This entry records volume per atom and density of 16 crystals of space group Fm-3m. The values were calculated with PBE, using VASP. Mean atomic masses were taken from the formulas and were not a result of the calculations. PBE usually gives volumes slightly larger than measured, and so densities slightly too low.

```
crystal  mean atomic mass (u)  volume per atom (Å³)  density (g/cm³)
Mg                         24                  28.1              1.4
Cs                        133                 142.3              1.6
Ca7Se                      45                  37.6              2.0
Na7W                       43                  28.2              2.5
Al6W                       49                  17.2              4.8
CsAs3                      89                  26.5              5.6
ZnSe7                      77                  20.7              6.2
Zn                         65                  17.4              6.3
As7O                       68                  17.6              6.4
Sn3C                       92                  22.1              6.9
Te7Se                     122                  27.2              7.4
YbH3                       44                   8.2              8.9
Zr3W                      114                  20.5              9.2
CuMo3                      88                  15.0              9.7
InRu3                     105                  15.5             11.2
LiRe3                     141                  14.0             16.7
```

In volume per atom, the table spanned 8.2 Å³ (YbH3) to 142.3 Å³ (Cs). Where the density was higher, the volume per atom was mostly smaller. Against this tendency, Te7Se had a higher density than Al6W (7.4 g/cm³ and 4.8 g/cm³) but a larger volume per atom (27.2 Å³ and 17.2 Å³). Compared with Al6W, the crystal Te7Se had the larger volume per atom and still the higher density. This followed from density being mean atomic mass over volume per atom: the atoms of Te7Se averaged 122 u and those of Al6W 49 u. InRu3 and YbH3 were a further exception: InRu3 had the higher density (11.2 g/cm³ against 8.9 g/cm³), yet its volume per atom was larger than that of YbH3 (15.5 Å³ against 8.2 Å³). The higher density of InRu3 compared with YbH3, despite its larger volume per atom, came from the mean atomic mass: 105 u for InRu3 against 44 u for YbH3. Density is mean atomic mass over volume per atom, so the heavier atoms outweighed the extra volume.